## Calculated minimum optical phonon frequency and Fermi velocity for crystals of two elements

For 11 crystals of two elements, we calculated the minimum optical phonon frequency and Fermi velocity with rev-vdW-DF2 in CP2K 2026.2, and the results are listed in the table.

```
crystal     structure  min. optical phonon at Γ (cm⁻¹)  mean Fermi velocity (×10⁵ m/s)
VS2         CdI2 type                            243.4                             3.1
MoAs           I4_1md                            119.8                             3.3
VC           P6_3/mmc                            326.1                             3.7
YPt3       Cu3Au type                            119.7                             3.9
V2W            I4/mmm                            204.9                             4.3
NbSe2       CdI2 type                            144.4                             4.7
TaPt2          I4/mmm                            110.3                             5.2
NiTe2       CdI2 type                             81.8                             5.5
Ta2Si    antifluorite                            116.3                             5.6
NbC          P6_3/mmc                            233.3                             5.8
WN            WC type                            469.2                             7.0
```

Of all the crystals listed, WN has the highest Fermi velocity (7.0 ×10⁵ m/s) and VS2 the lowest (3.1 ×10⁵ m/s). For this set of crystals, Fermi velocity and minimum optical phonon frequency appear to be unrelated. It helps to group the crystals. Those that contain vanadium, 3 in all, have a mean Fermi velocity of 3.7 ×10⁵ m/s, while the others come to 5.1 ×10⁵ m/s.